For this report I calculated the Fermi velocity and density of states near the Fermi level of 15 crystals that contain tantalum, using TPSS in VASP 6.6.1, and the results are gathered in the table below. Prior to the calculations reported here, each structure was relaxed with PBEsol. The mean atomic mass is fixed by the formula, so it is not one of the calculated results.

| crystal | structure | mean Fermi velocity (×10⁵ m/s) | DOS within 0.2 eV of the Fermi level (states/eV per atom) | mean atomic mass (u) |
|---|---|---|---|---|
| TiTaCN | P3m1 | 2.600 | 0.751 | 63.71 |
| TaVS2 | R-3m | 3.447 | 0.906 | 74.00 |
| TaAl2 | P6/mmm | 4.019 | 0.640 | 78.30 |
| TiTaAl2 | I4/mmm | 4.355 | 0.612 | 70.70 |
| TaAl2Ru | I4/mmm | 4.429 | 0.890 | 84.00 |
| TaGa2 | P6/mmm | 4.578 | 0.490 | 106.80 |
| TiTaSi2 | Pmm2 | 5.028 | 0.537 | 71.25 |
| TaNbMo2 | P2/m | 6.193 | 0.642 | 116.44 |
| TaW | Cmmm | 6.649 | 0.715 | 182.39 |
| TaNbW2 | Pmmm | 6.926 | 0.660 | 160.38 |
| TaNbC2 | R-3m | 7.601 | 0.336 | 74.47 |
| TaW2Mo | Pmmm | 7.676 | 0.395 | 161.15 |
| TaSi2 | I4/mmm | 7.706 | 0.272 | 79.04 |
| TaB2 | P6/mmm | 8.718 | 0.342 | 67.52 |
| TaNbN2 | P4/mmm | 8.811 | 0.388 | 75.47 |

There is a general tendency for the Fermi velocity to be lower where the density of states near the Fermi level is higher. One exception concerns TaW and TiTaAl2. The density of states near the Fermi level is higher for TaW (0.715 states/eV per atom) than for TiTaAl2 (0.612 states/eV per atom), while the Fermi velocity of TaW, at 6.649 ×10⁵ m/s, is higher than that of TiTaAl2, at 4.355 ×10⁵ m/s. The mean density of states near the Fermi level is 0.714 states/eV per atom for the 3 crystals that contain aluminium and 0.536 states/eV per atom for all the others. The density of states near the Fermi level ranges from 0.272 states/eV per atom for TaSi2 up to 0.906 states/eV per atom for TaVS2. Along TaB2 0.342 states/eV per atom, TaAl2 0.640 states/eV per atom, TaGa2 0.490 states/eV per atom the density of states near the Fermi level does not follow a single direction.